# Calculated elastic constant C12, Young's modulus and volume per atom of crystals of three elements

The table lists the elastic constant C12, Young's modulus and volume per atom of 9 crystals of three elements. All values were calculated with SevenNet-l3i5+D3(BJ) in SevenNet.

| crystal | C12 (GPa) | Young's modulus (GPa) | volume per atom (Å³) |
|---|---|---|---|
| ScInN2 (P4/mmm) | 123 | 261.14 | 12.00 |
| ScInO3 (R3c) | 145 | 174.27 | 12.37 |
| Mg7Se2S5 (I-4m2) | 36 | 45.83 | 23.28 |
| Zn2PBr (P3m1) | 43 | 35.20 | 23.44 |
| Mg2PCl (R3m) | 61 | 36.05 | 23.88 |
| Al4Se3S (P3m1) | 33 | 36.87 | 24.15 |
| Sr4Sb2O (I4/mmm) | 30 | 51.93 | 29.84 |
| ZrPbBr6 (P312) | 11 | 9.89 | 34.38 |
| SnPbBr6 (P312) | 11 | 8.50 | 34.71 |

Among the crystals, 3 contain bromine. Their mean elastic constant C12 is 22 GPa, against 71 GPa for the rest. As a tendency, the elastic constant C12 is lower in crystals whose volume per atom is larger. This does not hold for every pair. Compare Mg2PCl with Mg7Se2S5. The volume per atom is larger for Mg2PCl (23.88 Å³) than for Mg7Se2S5 (23.28 Å³). Still, the elastic constant C12 of Mg2PCl is higher, at 61 GPa against 36 GPa.